**Films that contain oxygen, band gap, ionisation energy and electron affinity**

Here you find 15 films that contain oxygen, each with its band gap, ionisation energy and electron affinity. These numbers come from HSEsol calculations run in VASP. All calculations start from structures relaxed beforehand with PBEsol.

| crystal | crystal structure | film | band gap (eV) | ionisation energy (eV) | electron affinity (eV) |
|---|---|---|---|---|---|
| SnO2(100) | rutile | 7.1 Å | 2.970 | 9.14 | 6.2 |
| TiGeO4(100) | Pmn2_1 | 4.4 Å | 2.504 | 7.74 | 5.2 |
| CdO(11-20) | wurtzite | 7.3 Å | 1.869 | 6.90 | 5.0 |
| SiGeN2O(010) | Cm | 7.5 Å | 3.059 | 7.44 | 4.4 |
| Ag2O(111) | Pn-3m | 10.9 Å | 1.473 | 5.83 | 4.4 |
| ZnO(001) | rock salt | 8.5 Å | 2.397 | 6.25 | 3.8 |
| HfTiO4(100) | C2 | 4.9 Å | 5.516 | 9.19 | 3.7 |
| GaCuO2(11-20) | P6_3/mmc | 5.9 Å | 2.223 | 5.85 | 3.6 |
| ZrTiO4(100) | I-4m2 | 7.8 Å | 4.570 | 7.89 | 3.3 |
| Si2N2O(010) | Cmc2_1 | 11.0 Å | 4.563 | 7.58 | 3.0 |
| TiSiN2O(010) | Cc | 11.6 Å | 3.121 | 6.07 | 2.9 |
| HfGeO4(001) | P2/c | 7.4 Å | 4.279 | 6.95 | 2.7 |
| BaZnSO(100) | Cmcm | 7.8 Å | 3.193 | 5.32 | 2.1 |
| Y2ScAlO6(11-20) | – | 8 Å, O at the surface | 5.171 | 7.17 | 2.0 |
| Al2O3(0001) | R-3c | 8.7 Å | 6.490 | 7.99 | 1.5 |

The largest band gap in the table belongs to Al2O3(0001), with 6.490 eV, and the smallest to Ag2O(111), with 1.473 eV. In most cases, the crystal with the larger electron affinity has the smaller band gap. This does not hold for HfTiO4(100) and BaZnSO(100). The electron affinity of HfTiO4(100) is larger (3.7 eV against 2.1 eV), but its band gap of 5.516 eV is larger than the 3.193 eV of BaZnSO(100).